**Comparison of crystals of space group Imm2 that contain carbon by calculated density, Fermi velocity and volume per atom**

The table reports density, Fermi velocity and volume per atom for 6 crystals of space group Imm2 that contain carbon. These values were not measured but calculated, with PBE in VASP 6.6.1. It should be kept in mind that the mean atomic mass follows from the formula and is not a calculated result.

\begin{tabular}{lrrrr}
\hline
crystal & density (g/cm³) & mean Fermi velocity (×10⁵ m/s) & volume per atom (Å³) & mean atomic mass (u) \\
\hline
Nb2CS & 7.0 & 3.0 & 13.55 & 57.47 \\
Nb2CN & 7.8 & 3.4 & 11.23 & 52.96 \\
Ti2CN & 4.9 & 2.6 & 10.32 & 30.44 \\
Ta2CN & 14.3 & 3.4 & 11.25 & 96.98 \\
TaNbC2 & 10.6 & 3.1 & 11.63 & 74.47 \\
TaNbTeC & 10.3 & 3.6 & 16.59 & 103.37 \\
\hline
\end{tabular}

Crystals with a higher density tend to have a higher mean atomic mass as well. One deviation is seen for Nb2CN compared with Nb2CS: the density is higher for Nb2CN (7.8 g/cm³) than for Nb2CS (7.0 g/cm³), whereas the mean atomic mass of Nb2CN (52.96 u) is lower than that of Nb2CS (57.47 u). The lower density of Nb2CS compared with Nb2CN is due to its larger volume per atom, 13.55 Å³ against 11.23 Å³. This outweighs the heavier atoms of Nb2CS. The highest density in the table is found for Ta2CN (14.3 g/cm³), and the lowest density for Ti2CN (4.9 g/cm³). When the table is divided into the 3 crystals that contain tantalum and the others, mean densities of 11.7 g/cm³ and 6.6 g/cm³ are found, respectively.